# Calculated lattice parameter c and mean nearest-neighbour distance for crystals of space group I4/mcm that contain tellurium

This table reports the lattice parameter c and mean nearest-neighbour distance of 6 crystals of space group I4/mcm that contain tellurium, calculated with LDA using SIESTA. No calculation is involved in the mean atomic mass, which follows from the composition given by the formula.

| crystal | c (Å) | mean nearest-neighbour distance (Å) | mean atomic mass (u) |
|---|---|---|---|
| GaTe | 6.59 | 2.81 | 98.7 |
| KInTe2 | 7.20 | 3.00 | 102.3 |
| InTlTe2 | 7.10 | 3.00 | 143.6 |
| GaTlTe2 | 6.73 | 2.83 | 132.3 |
| RbInTe2 | 7.28 | 3.03 | 113.9 |
| InTe | 7.05 | 2.99 | 121.2 |

Crystals with a larger lattice parameter c tend to have a larger mean nearest-neighbour distance as well.